Consider the following 8 crystals of space group P2/m. Their band gaps were calculated using PySCF 2.15.1 at the PBE level, and the results are given in the table. All geometries were taken from earlier relaxations with PBE+D3(BJ). The mean atomic mass is simply worked out from the formula, and so stands apart from the calculated values.

```
crystal    band gap (eV)  mean atomic mass (u)
PtSnTe4            0.000                   137
PtSnSe4            0.000                   105
HfSeS              0.503                    97
HfSnSe2S2          0.000                    87
Mo2Se3S            0.673                    77
PtSnS4             0.670                    74
ZrPtS4             0.588                    69
ZrHfS4             0.724                    66
```

Crystals with a higher mean atomic mass tend, on the whole, to have a smaller band gap. This does not hold for every pair. Although the mean atomic mass of Mo2Se3S (77 u) is higher than that of ZrPtS4 (69 u), the band gap of Mo2Se3S is larger: 0.673 eV against 0.588 eV.